Computed volume per atom and band gap for crystals that contain indium

Listed below are the volume per atom and band gap of 8 crystals that contain indium, as calculated with r2SCAN in VASP 6.6.1. Some of these crystals exist only on paper. The calculations do not tell whether all of them can be made.

| crystal | volume per atom (Å³) | band gap (eV) |
|---|---|---|
| In4BiSb3 (P-43m) | 36.06 | 0.0 |
| Al3In (Cu3Au type) | 18.39 | 0.0 |
| TiInN2 (P4/mmm) | 11.27 | 0.0 |
| Al5InP2N4 (P3m1) | 13.90 | 0.0 |
| In2BiSb (P-4m2) | 36.88 | 0.0 |
| Y3InP2N2 (P4/mmm) | 18.70 | 0.0 |
| Sc2In (P6_3/mmc) | 23.11 | 0.0 |
| AlGaIn2AsN3 (Amm2) | 15.94 | 0.0 |

Sorting the entries by band gap does not put them in any recognisable order of volume per atom.